This page collects calculated electron affinity, band gap, surface energy and mean nearest-neighbour distance for 9 films that contain antimony. The calculations used r2SCAN as implemented in the unnamed plane-wave code.

| crystal | crystal structure | film | electron affinity (eV) | band gap (eV) | surface energy (J/m²) | mean nearest-neighbour distance (Å) |
|---|---|---|---|---|---|---|
| GaInSb2(100) | Pmn2_1 | 4.5 Å | 3.8 | 1.26 | 0.399 | 2.6617 |
| NaCdSb(010) | Pnma | 4.7 Å | 3.0 | 0.90 | 0.450 | 2.8947 |
| InBiSbAs(11-20) | R3m | 4.1 Å | 4.2 | 0.23 | 0.162 | 2.7434 |
| CaMg2Sb2(10-11) | P-3m1 | 7.1 Å | 3.7 | 1.42 | 0.779 | 2.8148 |
| Al3Ga3Sb2As4(010) | Cm | 18.8 Å | 4.1 | 0.86 | 0.789 | 2.4840 |
| Ga2BiSb(11-20) | R3m | 9.0 Å | 3.9 | 0.51 | 0.458 | 2.6717 |
| Ga3Sb2P(010) | Imm2 | 18.7 Å | 4.2 | 0.52 | 0.558 | 2.4607 |
| GaInSbN(11-20) | R3m | 3.9 Å | 3.5 | 1.75 | 0.278 | 2.0924 |
| Al3SbAs2(11-20) | P3m1 | 8.3 Å | 4.1 | 1.25 | 0.696 | 2.4693 |

At the two ends of the band gap range are GaInSbN(11-20), with 1.75 eV, and InBiSbAs(11-20), with 0.23 eV. Crystals with a larger band gap mostly have a smaller electron affinity. Compare GaInSb2(100) and NaCdSb(010): the band gap of GaInSb2(100) is larger (1.26 eV against 0.90 eV), while its electron affinity of 3.8 eV is larger than the 3.0 eV of NaCdSb(010).